# Density and mean nearest-neighbour distance for crystals that contain manganese

For 9 crystals that contain manganese, the density and mean nearest-neighbour distance were calculated in UPET at the PET-OMat-S+D3(BJ) level and are listed in the table. Mean atomic masses come directly from the formulas, not from the calculations.

| crystal | structure | density (g/cm³) | mean atomic mass (u) | mean nearest-neighbour distance (Å) |
|---|---|---|---|---|
| MnPbI4 | R-3m | 5.854 | 128.29 | 3.0627 |
| MnBi2Te2Se2 | R-3m | 7.411 | 126.58 | 2.8657 |
| Ba2MnWO6 | Fm-3m | 7.123 | 60.94 | 2.1730 |
| MnZnCdS3 | Imm2 | 4.181 | 54.82 | 2.3903 |
| Y2Mn2O7 | Fd-3m | 5.360 | 36.33 | 1.9952 |
| CsRbMnH6 | F-43m | 2.812 | 31.04 | 1.9808 |
| MnO2 | P4_2nm | 5.000 | 28.98 | 1.9080 |
| MnH4SCl2O | C2 | 2.235 | 19.77 | 1.5129 |
| MnC2O6 | P2_1/c | 2.231 | 19.44 | 1.3615 |

The largest mean nearest-neighbour distance in the table belongs to MnPbI4 (3.0627 Å), the smallest to MnC2O6 (1.3615 Å). The mean nearest-neighbour distance and the mean atomic mass tend to rise together: where the mean nearest-neighbour distance is larger, the mean atomic mass is usually higher. MnZnCdS3 goes against this tendency. Its mean nearest-neighbour distance is larger than that of Ba2MnWO6 (2.3903 Å against 2.1730 Å), yet its mean atomic mass is lower (54.82 u against 60.94 u).